**Outward shift of the neighbours, maximum shift of a host atom, gap between filled and empty levels and defect formation energy in a set of oxygen vacancies**

The table below lists the outward shift of the neighbours, maximum shift of a host atom, gap between filled and empty levels and defect formation energy of 14 oxygen vacancies, all calculated with r2SCAN in VASP.

| crystal | crystal structure | defect | mean outward shift of neighbours (Å) | max. shift of a host atom (Å) | gap between filled and empty levels (eV) | defect formation energy (eV) |
|---|---|---|---|---|---|---|
| Bi2S2O | – | O vacancy, sheet, cell of 19 atoms | 0.01 | 0.28 | 0.185 | 3.71 |
| MgZn2O3 | R3 | O vacancy (site 1 of 4), cell of 23 atoms | −0.13 | 0.20 | 2.020 | 4.77 |
| TiO2 | P6_3/mmc | O vacancy (site 1 of 2), cell of 35 atoms | −0.17 | 0.23 | 1.000 | 1.44 |
| LiO | P6_3/mmc | O vacancy, cell of 31 atoms | −0.17 | 0.17 | 2.923 | −2.23 |
| SiGe2SnO8 | Cmmm | O vacancy (next to 1 Ge, 1 Si and 1 Sn), cell of 23 atoms | −0.06 | 0.47 | 2.208 | 4.90 |
| MgZnO2 | I4_1/amd | O vacancy, cell of 31 atoms | −0.06 | 0.43 | 1.858 | 5.68 |
| HfTiO4 | P2_12_12 | O vacancy (next to 2 Hf and 1 Ti), cell of 23 atoms | 0.03 | 0.12 | 0.413 | 6.64 |
| VSO5 | P4/n | O vacancy (1-fold site), cell of 27 atoms | 0.62 | 0.62 | 0.748 | 2.93 |
| LaP3O9 | C222_1 | O vacancy (site 4 of 5), cell of 25 atoms | −0.18 | 0.28 | 4.615 | 4.67 |
| ScAl3O6 | Cm | O vacancy (next to 1 Al and 2 Sc), cell of 29 atoms | −0.11 | 0.17 | 1.574 | 6.90 |
| ZrTi2Pb3O9 | Pmm2 | O vacancy (site 5 of 6), cell of 29 atoms | 0.00 | 0.13 | 0.782 | 5.67 |
| SiGeO4 | P-42_1m | O vacancy (next to 1 Ge and 2 Si), cell of 23 atoms | −0.04 | 0.44 | 3.067 | 5.59 |
| Ta3NbO10 | Pm | O vacancy (site 7 of 10), cell of 27 atoms | 0.95 | 0.95 | 0.640 | 6.06 |
| ZrO2 | P4_2/mnm | O vacancy, cell of 23 atoms | 0.00 | 0.06 | 0.956 | 7.26 |

On the whole, crystals with a larger gap between filled and empty levels have a smaller outward shift of the neighbours, though there are exceptions. The O vacancy in SiGeO4 does not fit this tendency: its gap between filled and empty levels is larger than that of the O vacancy in TiO2 (3.067 eV against 1.000 eV), yet its outward shift of the neighbours is larger (−0.04 Å against −0.17 Å). Of all the crystals listed, the O vacancy in Ta3NbO10 has the largest outward shift of the neighbours (0.95 Å) and the O vacancy in LaP3O9 the smallest (−0.18 Å). We treat the defects as neutral, with energies for atoms exchanged with the pure elements.